## Table of band gaps for crystals with the zinc-blende structure

This table contains calculated values of band gaps for 8 crystals with the zinc-blende structure. The calculations used LDA and were carried out in SIESTA. Structural relaxation was performed separately, with PBE. The mean atomic mass follows from the chemical formula and is therefore not an output of the calculations.

```
crystal  band gap (eV)  mean atomic mass (u)
AlSb               1.2                    74
AlAs               1.5                    51
GeC                1.7                    42
GaN                1.7                    42
SiC                1.3                    20
NbN                0.0                    53
GeSn               0.0                    96
HfC                0.2                    95
```

Crystals with a larger band gap mostly have a lower mean atomic mass. GeC and SiC deviate from this tendency. GeC has the larger band gap of the two (1.7 eV against 1.3 eV), yet its mean atomic mass is higher than that of SiC (42 u against 20 u).